Below are the outward shift of the neighbours, defect formation energy and maximum shift of a host atom of 10 point defects in crystals that contain nitrogen. None of these values is measured: each was calculated with PBEsol, using VASP 6.6.1.

| crystal | crystal structure | defect | mean outward shift of neighbours (Å) | defect formation energy (eV) | max. shift of a host atom (Å) |
|---|---|---|---|---|---|
| GaAlN2 | Cm | N vacancy (site 4 of 6), cell of 23 atoms | −0.06 | 4.55 | 0.13 |
| Y2Sc2AlN5 | R-3m | Sc vacancy, cell of 29 atoms | 0.16 | 9.90 | 0.17 |
| Si2GeN4 | Imma | N vacancy (next to 2 Ge and 2 Si), cell of 27 atoms | 0.00 | 4.01 | 0.13 |
| InAlN2 | P3m1 | N vacancy (next to 1 Al and 3 In), cell of 35 atoms | −0.07 | 1.92 | 0.24 |
| HfTi2CN2 | P-3m1 | Hf vacancy, cell of 23 atoms | 0.08 | 3.82 | 0.08 |
| Ge3N4 | P31c | Ge vacancy (site 2 of 2), cell of 27 atoms | 0.05 | 8.90 | 0.30 |
| AlIn2N3 | Cmc2_1 | In vacancy (site 2 of 2), cell of 23 atoms | 0.19 | 6.39 | 0.21 |
| Si5GeN8 | Pm | Ge-on-Si antisite (site 4 of 5), cell of 28 atoms | 0.08 | 2.48 | 0.09 |
| Mg2AlIN2 | I-4m2 | I vacancy, cell of 29 atoms | −0.24 | 2.04 | 0.24 |
| AlGaAsN | R3m | As vacancy, cell of 27 atoms | −0.21 | −0.60 | 0.48 |

The outward shift of the neighbours and the defect formation energy broadly move together. A crystal with a larger outward shift of the neighbours will usually have a higher defect formation energy, though not always. Compare the Ge-on-Si antisite in Si5GeN8 with the N vacancy in GaAlN2: the Ge-on-Si antisite in Si5GeN8 has the larger outward shift of the neighbours (0.08 Å against −0.06 Å) but the lower defect formation energy (2.48 eV against 4.55 eV). The In vacancy in AlIn2N3 has the largest outward shift of the neighbours in the table, at 0.19 Å, whereas the smallest outward shift of the neighbours belongs to the I vacancy in Mg2AlIN2, at −0.24 Å.